**Minimum direct gaps of crystals of four elements**

The table listed the minimum direct gaps of 12 crystals of four elements, calculated with r2SCAN+D3(BJ) in GPAW. Before these calculations, all structures had been relaxed using r2SCAN. The mean atomic mass was not a calculated result. It followed directly from the chemical formula.

```
crystal             minimum direct gap (eV)  mean atomic mass (u)
CsSnIBr2 (P4/mmm)                      0.45                107.67
GeSnSeS3 (Ima2)                        0.48                 61.08
ZnCdHgTe3 (P3m1)                       0.57                126.86
Ag2SnPbO4 (P-6m2)                      0.76                 75.71
Sr2AlBiO6 (Fm-3m)                      0.97                 50.72
Al2InSb2As (Cm)                        0.99                 81.20
CaCu2GeSe4 (I-42m)                     1.03                 69.46
Al2BAsP2 (I-4m2)                       1.12                 33.61
Al2Ga3InN6 (R3)                        2.52                 38.50
K2GeSnCl6 (Pm)                         3.48                 48.22
SrGeTeO6 (P312)                        4.21                 42.65
LaLuSi2O7 (C2)                         5.31                 43.82
```

The table showed a tendency for crystals of larger minimum direct gap to have a lower mean atomic mass. An exception was Al2InSb2As: its minimum direct gap of 0.99 eV was larger than the 0.48 eV of GeSnSeS3, yet its mean atomic mass, 81.20 u, was higher than that of GeSnSeS3, 61.08 u. The largest minimum direct gap was calculated for LaLuSi2O7, at 5.31 eV, and the smallest minimum direct gap for CsSnIBr2, at 0.45 eV. Divided into the 4 crystals that contain oxygen and the remaining ones, the table gave mean values of minimum direct gap of 2.81 eV and 1.33 eV.

Some of these crystals exist only on paper, and calculations of this kind did not show whether all of them can be made.